For 12 crystals that contain aluminium, the mean nearest-neighbour distance, phonon-limited resistivity at 300 K, formation energy and c-axis product of resistivity and mean free path given here come from r2SCAN calculations run in the unnamed code.

| crystal | mean nearest-neighbour distance (Å) | resistivity from phonons at 300 K (μΩ cm) | formation energy (eV/atom) | c-axis product of resistivity and mean free path (×10⁻¹⁶ Ω m²) |
|---|---|---|---|---|
| Al2RhIr (P4/mmm) | 2.5804 | 5.5 | −1.11 | 20.098 |
| Al3NiIrRu (P4mm) | 2.5327 | 7.7 | −0.85 | 27.030 |
| AlNi2Cu (P4/mmm) | 2.4779 | 8.7 | −0.39 | 12.561 |
| Al3CoNi2 (P-3m1) | 2.4503 | 9.3 | −0.60 | 7.908 |
| Al3NiRu2 (P4/mmm) | 2.5421 | 9.8 | −0.73 | 17.164 |
| Al3NiRh2 (P4/mmm) | 2.5369 | 9.9 | −0.99 | 11.957 |
| AlCuIr (P3m1) | 2.5428 | 17.0 | −0.24 | 12.976 |
| TiAlWMo (P4mm) | 2.7170 | 25.8 | −0.22 | 38.952 |
| Ti2AlMo (P4/mmm) | 2.7297 | 27.4 | −0.37 | 17.037 |
| Hf2Al3Ni (R-3m) | 2.6810 | 27.9 | −0.58 | 10.916 |
| Zr2TiAl (P4/mmm) | 3.0149 | 54.8 | −0.20 | 13.952 |
| ScHfAl (P4/nmm) | 2.9412 | 69.8 | −0.23 | 24.413 |

A larger mean nearest-neighbour distance generally goes with a higher phonon-limited resistivity at 300 K across these crystals. Al2RhIr and Al3CoNi2 go against this tendency: Al2RhIr has the larger mean nearest-neighbour distance (2.5804 Å against 2.4503 Å), yet its phonon-limited resistivity at 300 K is lower (5.5 μΩ cm against 9.3 μΩ cm).